# Calculated mean nearest-neighbour distance and energy above the bulk for sheets that contain platinum

This table collects calculated mean nearest-neighbour distance and energy above the bulk for 6 sheets that contain platinum, obtained with SevenNet-l3i5+D3(BJ) in SevenNet.

```
crystal             form  mean nearest-neighbour distance (Å)  energy above the bulk (J/m²)
PtSnTeSeS2  single layer                               2.5403                         0.435
PtSn2Se5S   single layer                               2.5312                         0.415
PtSn2Se2S4  single layer                               2.5177                         0.417
PtSnSe2S2       2 layers                               2.4873                         0.479
PtSnS4      single layer                               2.4470                         0.451
PtO2            2 layers                               2.0505                         0.699
```

As a tendency, the energy above the bulk decreases as the mean nearest-neighbour distance increases, so crystals with a larger mean nearest-neighbour distance mostly show a lower energy above the bulk. PtSnTeSeS2 and PtSn2Se5S break the pattern. The mean nearest-neighbour distance is 2.5403 Å for PtSnTeSeS2 and 2.5312 Å for PtSn2Se5S, yet the energy above the bulk of PtSnTeSeS2, 0.435 J/m², is higher than the 0.415 J/m² of PtSn2Se5S. The energy above the bulk ranges from 0.415 J/m² for PtSn2Se5S to 0.699 J/m² for PtO2.